### Table of ionisation energy and minimum direct gap for films with (10-10) faces

Below you'll find 8 films with (10-10) faces with their ionisation energy and minimum direct gap. These are calculated values. The method was TPSS, run in VASP 6.6.1. I took structures that had already been relaxed with PBEsol.

| crystal | crystal structure | film | ionisation energy (eV) | minimum direct gap (eV) |
|---|---|---|---|---|
| BaCl2(10-10) | P-62m | 20.8 Å | 6.90 | 4.83 |
| AlN(10-10) | wurtzite | 13.5 Å | 5.63 | 2.98 |
| GaN(10-10) | – | 8 Å, Ga at the surface | 5.60 | 1.69 |
| BP(10-10) | wurtzite | 8.3 Å | 5.09 | 1.78 |
| Pb3SeS2(10-10) | P-3m1 | 14.6 Å | 4.70 | 0.80 |
| Ga2InN3(10-10) | – | 8 Å, In at the surface | 4.65 | 0.33 |
| SiGe3(10-10) | P6_3mc | 13.7 Å, H-capped | 4.40 | 0.69 |
| Mg2ZnO3(10-10) | P-3m1 | 10.4 Å | 3.87 | 0.19 |

The highest ionisation energy belongs to BaCl2(10-10), with 6.90 eV. The lowest belongs to Mg2ZnO3(10-10), with 3.87 eV. Crystals with a higher ionisation energy mostly have a larger minimum direct gap as well. It is a tendency, not a strict rule. GaN(10-10) is one case that doesn't fit. Its ionisation energy of 5.60 eV is higher than the 5.09 eV of BP(10-10). Its minimum direct gap of 1.69 eV is smaller than the 1.78 eV of BP(10-10).